The following table gathers calculated ionisation energy, surface energy, band gap and electron affinity for 10 films that contain tellurium. The calculations were performed in VASP at the PBE level.

```
crystal            crystal structure    film  ionisation energy (eV)  surface energy (J/m²)  band gap (eV)  electron affinity (eV)
AlGaTeO6(100)                P-42_1m   9.1 Å                    7.77                    1.1           1.11                   6.665
PbTe(110)                  rock salt  11.6 Å                    4.60                    0.3           0.37                   4.235
Rb2NiTe2(010)                   Immm   8.2 Å                    3.49                    0.3           0.62                   2.874
LiInTe2(110)                   I-42d   9.2 Å                    5.60                    0.3           1.67                   3.924
Pb3TeSeS(11-20)                 P3m1   8.9 Å                    4.77                    0.2           1.22                   3.550
MgZnCd2Te4(010)                   Cm   9.2 Å                    5.43                    0.2           1.69                   3.741
AuGe2SbTe5(11-20)               P3m1   8.6 Å                    4.66                    0.2           0.36                   4.297
GeSn2Te2Se(010)               P2_1/m   4.3 Å                    4.66                    0.1           0.83                   3.824
RbCuTe(100)                   P4/nmm   9.4 Å                    2.86                    0.1           0.64                   2.218
InAuTeSe(11-20)                  R3m   9.1 Å                    5.20                    0.1           0.71                   4.493
```

On the whole, crystals with a higher ionisation energy also have a larger band gap, though the tendency is not without exceptions. The tendency does not hold for AuGe2SbTe5(11-20) and RbCuTe(100). Although the ionisation energy of AuGe2SbTe5(11-20) is higher (4.66 eV as against 2.86 eV), its band gap of 0.36 eV is smaller than the 0.64 eV of RbCuTe(100). Another case of this kind concerns AlGaTeO6(100) and MgZnCd2Te4(010). Although the ionisation energy of AlGaTeO6(100) is higher (7.77 eV, as opposed to 5.43 eV for MgZnCd2Te4(010)), its band gap is smaller, namely 1.11 eV against 1.69 eV. At 1.69 eV, the band gap of MgZnCd2Te4(010) is the largest in the table, whereas that of AuGe2SbTe5(11-20), at 0.36 eV, is the smallest.